## Outward shift of the neighbours, maximum atomic spin moment and defect formation energy of point defects in crystals that contain iridium: calculated values

For 7 point defects in crystals that contain iridium, the outward shift of the neighbours, maximum atomic spin moment and defect formation energy given here were obtained from calculations with PBEsol, performed in the unnamed plane-wave code.

```json
[
  {"crystal": "Mn2PdIr", "crystal structure": "C2/m", "defect": "Pd vacancy, cell of 31 atoms", "mean outward shift of neighbours (Å)": -0.05, "max. spin moment of an atom (μB)": 3.092, "defect formation energy (eV)": 2.240},
  {"crystal": "TaCo2Ir", "crystal structure": "P4/mmm", "defect": "Co-on-Ta antisite, cell of 32 atoms", "mean outward shift of neighbours (Å)": -0.05, "max. spin moment of an atom (μB)": 1.972, "defect formation energy (eV)": 2.694},
  {"crystal": "Ga3Co2Ir", "crystal structure": "P4/mmm", "defect": "Ga vacancy (next to 8 Co and 6 Ga), cell of 23 atoms", "mean outward shift of neighbours (Å)": -0.01, "max. spin moment of an atom (μB)": 0.000, "defect formation energy (eV)": 2.066},
  {"crystal": "TaCo4Ir", "crystal structure": "F-43m", "defect": "Ta vacancy, cell of 23 atoms", "mean outward shift of neighbours (Å)": -0.01, "max. spin moment of an atom (μB)": 1.550, "defect formation energy (eV)": 4.773},
  {"crystal": "Co3Ir", "crystal structure": "P-6m2", "defect": "Co vacancy (next to 12 Co), cell of 35 atoms", "mean outward shift of neighbours (Å)": -0.01, "max. spin moment of an atom (μB)": 1.764, "defect formation energy (eV)": 2.359},
  {"crystal": "CoIrSiGe", "crystal structure": "P2_1", "defect": "Si vacancy, cell of 31 atoms", "mean outward shift of neighbours (Å)": 0.04, "max. spin moment of an atom (μB)": 0.520, "defect formation energy (eV)": 1.825},
  {"crystal": "NbIr2BiS8", "crystal structure": "–", "defect": "Ir vacancy (site 2 of 2), sheet, cell of 35 atoms", "mean outward shift of neighbours (Å)": 0.12, "max. spin moment of an atom (μB)": 0.090, "defect formation energy (eV)": 3.904}
]
```

No evident connection between the defect formation energy and the maximum atomic spin moment can be discerned in these data. The highest defect formation energy in the table belongs to the Ta vacancy in TaCo4Ir, with 4.773 eV. The lowest defect formation energy is that of the Si vacancy in CoIrSiGe, with 1.825 eV.

All defects considered are neutral, with energies given relative to the pure elements as the source and sink of atoms.